## Results for crystals that contain nickel: density and mean nearest-neighbour distance

We calculated density and mean nearest-neighbour distance for 10 crystals that contain nickel. The method was PET-MAD-S 1.6 and the program was UPET. The results are collected in the table below. One column needs no calculation at all. The mean atomic mass comes straight from the chemical formula.

```
crystal        structure  density (g/cm³)  mean atomic mass (u)  mean nearest-neighbour distance (Å)
HfNi2        cubic Laves           12.170                  98.6                                 2.57
ZrNi                Cmcm            7.487                  75.0                                 2.65
GaNi           CsCl type            8.940                  64.2                                 2.49
Ni5Ge3              C2/c            8.768                  63.9                                 2.36
Al4Ni3Pt          P4/mmm            7.994                  59.9                                 2.51
Al6NiCu2Ru3         Cmmm            6.974                  54.2                                 2.54
Al2NiRu             Cmmm            7.066                  53.4                                 2.51
Ni6Si2B            P-62m            7.720                  46.6                                 2.21
Co2NiSi6            Immm            5.066                  38.3                                 2.30
CoNi3Si8            C2/m            4.995                  38.3                                 2.30
```

On the whole, a higher mean atomic mass goes with a higher density in this table. A few crystals may not follow this. ZrNi and Ni5Ge3 go against this tendency. ZrNi has the higher mean atomic mass of the two (75.0 u and 63.9 u), but its density of 7.487 g/cm³ is lower than that of Ni5Ge3, which is 8.768 g/cm³. The heavier atoms of ZrNi would, on their own, raise its density. Its volume per atom, however, is 16.624 Å³, while that of Ni5Ge3 is 12.106 Å³. Density is mass divided by volume, so the larger volume makes ZrNi the less dense of the two.